For 9 crystals of space group P4/mmm, the volume per atom and formation energy were calculated with PBEsol in GPAW and are given in the table. The mean atomic mass is not a calculated result. It follows from the formula.

| crystal | volume per atom (Å³) | mean atomic mass (u) | formation energy (eV/atom) |
|---|---|---|---|
| RbNaMg2F6 | 12.7 | 27 | −3.218 |
| NaLiICl | 24.7 | 48 | −1.576 |
| Cs2Sn2IBr4Cl | 39.1 | 99 | −1.337 |
| CaMg2SbN | 18.3 | 45 | −0.820 |
| SrCaH4 | 14.5 | 22 | −0.549 |
| Zn2GaNi3 | 11.7 | 63 | −0.325 |
| Ti2Ta2NbCo5 | 13.2 | 85 | −0.236 |
| TiVGe2 | 16.0 | 61 | −0.222 |
| Sc2V2CuPt | 16.0 | 75 | −0.129 |

Knowing the mean atomic mass of a crystal in this table says little about its volume per atom. Of all entries, Cs2Sn2IBr4Cl has the largest volume per atom, at 39.1 Å³, and Zn2GaNi3 the smallest, at 11.7 Å³.